**Table of degree of spin polarisation near the Fermi level and net spin moment per atom for crystals that contain tellurium**

This entry records degree of spin polarisation near the Fermi level and net spin moment per atom of 17 crystals that contain tellurium. The values were calculated with PBEsol, using VASP. Unlike the other columns, the mean atomic mass followed directly from the formula.

| crystal | structure | mean atomic mass (u) | degree of spin polarisation (%) | net moment per atom (μB) |
|---|---|---|---|---|
| Zr2FeBiTe2 | P-4m2 | 117.08 | 17 | 0.3 |
| BaMnTeS | Pmm2 | 87.98 | 33 | 1.2 |
| Sr2CoTeO6 | I4/m | 45.78 | 100 | 0.3 |
| TaCrTe4 | Cmmm | 123.89 | 23 | 0.5 |
| BaFeTeS | Pmm2 | 88.21 | 63 | 0.7 |
| MnAg2GeTe4 | I-42m | 106.71 | 26 | 0.6 |
| Mn3HgTe3S | P3m1 | 97.53 | 40 | 1.8 |
| CrCuTe2 | P-4m2 | 92.69 | 100 | 0.8 |
| CdCoTe2 | R3m | 106.64 | 22 | 0.4 |
| Sm2TeS2 | P-3m1 | 98.49 | 99 | 2.0 |
| CrCdTeSe | R3m | 92.74 | 100 | 1.0 |
| CsNdTe2 | R-3m | 133.09 | 100 | 0.8 |
| MnPtTe2 | Imm2 | 126.30 | 9 | 0.9 |
| Mn3FeTe4 | P-3m1 | 91.38 | 9 | 1.5 |
| CrAgTeSe | R3m | 91.61 | 97 | 0.8 |
| CrCuTe2 | P-3m1 | 92.69 | 59 | 0.8 |
| Mn2Cd3Te5 | R-3m | 108.51 | 8 | 0.9 |

A mean net spin moment per atom of 1.4 μB was found for the 4 crystals that contain sulfur, and of 0.7 μB for the others. Sorting by net spin moment per atom gave no clear order in mean atomic mass.